The table below lists the density, density of states near the Fermi level, formation energy and mean nearest-neighbour distance of 8 crystals that contain scandium, as calculated with PW91 in GPAW 26.7.0.

```
crystal     structure  density (g/cm³)  DOS within 0.2 eV of the Fermi level (states/eV per atom)  formation energy (eV/atom)  mean nearest-neighbour distance (Å)
YScP2          P4/mmm             3.90                                                      0.107                     −1.5851                                 2.75
ScZn2Ni       Heusler             6.59                                                      0.496                     −0.3264                                 2.68
ScAl3      Cu3Au type             3.02                                                      0.329                     −0.4687                                 2.90
YScAs2         P4/mmm             5.18                                                      0.115                     −1.4616                                 2.83
ScAlIn2O6      P4/mmm             5.64                                                      0.356                     −1.8232                                 2.05
ScAuTe2           R3m             6.10                                                      0.432                     −0.6598                                 2.77
ScAgSe2        P4/mmm             6.01                                                      0.344                     −0.9635                                 2.76
ScTe        NiAs type             5.60                                                      0.839                     −1.2005                                 2.95
```

- Of the crystals in the table, ScTe has the highest density of states near the Fermi level, at 0.839 states/eV per atom, and YScP2 the lowest, at 0.107 states/eV per atom.
- In general, the higher the density, the higher the density of states near the Fermi level, with some exceptions.
- ScAuTe2 and ScTe form an exception: the higher density belongs to ScAuTe2 (6.10 g/cm³, compared with 5.60 g/cm³), whereas its density of states near the Fermi level (0.432 states/eV per atom) is lower than that of ScTe (0.839 states/eV per atom).